The table lists the density of states near the Fermi level and substitution energy of 9 point defects in crystals that contain nitrogen, calculated with r2SCAN in VASP 6.6.1.

```
crystal   crystal structure                      defect  DOS within 0.4 eV of the Fermi level (states/eV per atom)  substitution energy (eV)
WN                  WC type  Se-doped, cell of 36 atoms                                                       0.48                       4.2
ScN               rock salt  Pb-doped, cell of 32 atoms                                                       0.14                       7.7
NbN                 WC type  Pt-doped, cell of 36 atoms                                                       0.13                       4.9
In8As5N3              I-4m2  Te-doped, cell of 32 atoms                                                       0.09                      -0.1
TaNbN2                P-6m2   O-doped, cell of 48 atoms                                                       0.13                      -0.8
Ti3CN2                P-3m1  Zr-doped, cell of 24 atoms                                                       0.36                       0.3
TaNbCN                 P3m1   P-doped, cell of 36 atoms                                                       0.49                       0.5
ZrHfN2                P-6m2  Mo-doped, cell of 36 atoms                                                       0.26                       3.1
TaNb2N3                Amm2  Hf-doped, cell of 30 atoms                                                       0.22                      -0.4
```

The density of states near the Fermi level does not follow the substitution energy in any clear way for these crystals. The highest density of states near the Fermi level in the table belongs to P-doped TaNbCN (0.49 states/eV per atom), the lowest to Te-doped In8As5N3 (0.09 states/eV per atom).